The table covers 8 copper-doped crystals. Each row gives the change in volume per atom and substitution energy as calculated with r2SCAN+D3(BJ) in the unnamed plane-wave code.

```
crystal   crystal structure                      defect  change in volume (%)  substitution energy (eV)
Al2Au          antifluorite  Cu-doped, cell of 48 atoms                 -0.81                      0.87
TiO2               I4_1/amd  Cu-doped, cell of 54 atoms                 -0.30                     10.54
MoSe2              P6_3/mmc  Cu-doped, cell of 24 atoms                  0.81                      4.63
GeO2                 rutile  Cu-doped, cell of 24 atoms                  0.73                      5.53
ThAl2Au2             P4/nmm  Cu-doped, cell of 30 atoms                 -0.97                      0.98
SiSe2                  Ibam  Cu-doped, cell of 36 atoms                 -1.45                      3.11
ZnIn2S4              P6_3mc  Cu-doped, cell of 42 atoms                 -0.46                      1.97
In2Ag                I4/mcm  Cu-doped, cell of 24 atoms                 -1.58                      0.14
```

There is a tendency for the change in volume per atom to be larger where the substitution energy is higher. Cu-doped TiO2 has a higher substitution energy than Cu-doped MoSe2 (10.54 eV vs. 4.63 eV), yet the change in volume per atom of Cu-doped TiO2 is smaller: -0.30 % vs. 0.81 %.

Only neutral defects are considered, with the pure elements as the source and sink of atoms.